**Calculated change in volume per atom, maximum atomic spin moment and maximum gap near the Fermi level of point defects in crystals that contain calcium**

For 7 point defects in crystals that contain calcium, the table gives the change in volume per atom, maximum atomic spin moment and maximum gap near the Fermi level, all calculated in VASP 6.6.1 at the PBEsol level.

```
crystal,crystal structure,defect,change in volume (%),max. spin moment of an atom (μB),max. gap near the Fermi level (eV)
CaB2H8,P4_2/m,12.5% Zn,6.01,0.12,1.984
CaTaAlO5,C2/c,"Cd-doped, cell of 32 atoms",3.69,0.20,3.464
CaS,rock salt,6.25% P,0.54,0.26,1.704
CaPbF4,R-3m,"Sb-doped, −1% biaxial strain in the (0001) plane, cell of 24 atoms",0.26,0.35,3.236
CaMgSi2O6,C2/c,"Cu-doped, cell of 40 atoms",0.19,0.66,3.163
CaTe2,Pa-3,"As-doped, cell of 24 atoms",-1.11,0.25,1.226
CaCl2,Pnnm,12.5% S,-1.63,0.49,3.520
```

Among these, CaB2H8 with 12.5% Zn has the largest change in volume per atom (6.01 %) and CaCl2 with 12.5% S has the smallest change in volume per atom (-1.63 %). There is a general tendency here: the maximum atomic spin moment is mostly smaller where the change in volume per atom is larger. Sb-doped CaPbF4 doesn't follow this tendency: its change in volume per atom is larger than that of As-doped CaTe2 (0.26 % against -1.11 %), yet its maximum atomic spin moment is larger (0.35 μB against 0.25 μB).